Formation energy, density and mean nearest-neighbour distance across crystals of space group P3m1

Using UPET with PET-OMat-S+D3(BJ), we obtained the formation energy, density and mean nearest-neighbour distance of 12 crystals of space group P3m1, listed in the table below. Unlike the other columns, the mean atomic mass comes from the formula and not from the calculations.

<table>
<tr><th>crystal</th><th>mean atomic mass (u)</th><th>formation energy (eV/atom)</th><th>density (g/cm³)</th><th>mean nearest-neighbour distance (Å)</th></tr>
<tr><td>ZrSnS4</td><td>56.4</td><td>-1.11</td><td>4.18</td><td>2.57</td></tr>
<tr><td>GaTlTeSe</td><td>120.2</td><td>-0.22</td><td>6.63</td><td>2.67</td></tr>
<tr><td>Zn4P2IBr</td><td>66.3</td><td>-0.38</td><td>4.52</td><td>2.39</td></tr>
<tr><td>Ga2BAs3</td><td>62.5</td><td>-0.02</td><td>5.26</td><td>2.26</td></tr>
<tr><td>TiSnS4</td><td>49.1</td><td>-0.94</td><td>3.93</td><td>2.50</td></tr>
<tr><td>AlGa3In4Se6S2</td><td>77.1</td><td>-0.54</td><td>4.93</td><td>2.54</td></tr>
<tr><td>HgPbI4</td><td>152.6</td><td>-0.73</td><td>6.55</td><td>3.14</td></tr>
<tr><td>In4Se3S</td><td>91.0</td><td>-0.51</td><td>5.29</td><td>2.63</td></tr>
<tr><td>HfSnS4</td><td>70.9</td><td>-1.12</td><td>5.29</td><td>2.56</td></tr>
<tr><td>KNa2Nb3S9</td><td>43.5</td><td>-0.95</td><td>3.14</td><td>2.47</td></tr>
<tr><td>Al4GaInP6</td><td>39.9</td><td>-0.47</td><td>3.14</td><td>2.37</td></tr>
<tr><td>Mg2BrCl3</td><td>39.1</td><td>-2.05</td><td>2.83</td><td>2.54</td></tr>
</table>

The density is highest for GaTlTeSe at 6.63 g/cm³ and lowest for Mg2BrCl3 at 2.83 g/cm³. As the density grows, the mean atomic mass tends to grow with it, though not in every case. Compare GaTlTeSe and HgPbI4: the density is 6.63 g/cm³ for GaTlTeSe and 6.55 g/cm³ for HgPbI4, while the mean atomic mass is 120.2 u and 152.6 u. Against the tendency, the mean atomic mass of GaTlTeSe is lower. Going down the group in the series TiSnS4 3.93 g/cm³, ZrSnS4 4.18 g/cm³, HfSnS4 5.29 g/cm³, the density increases at every step.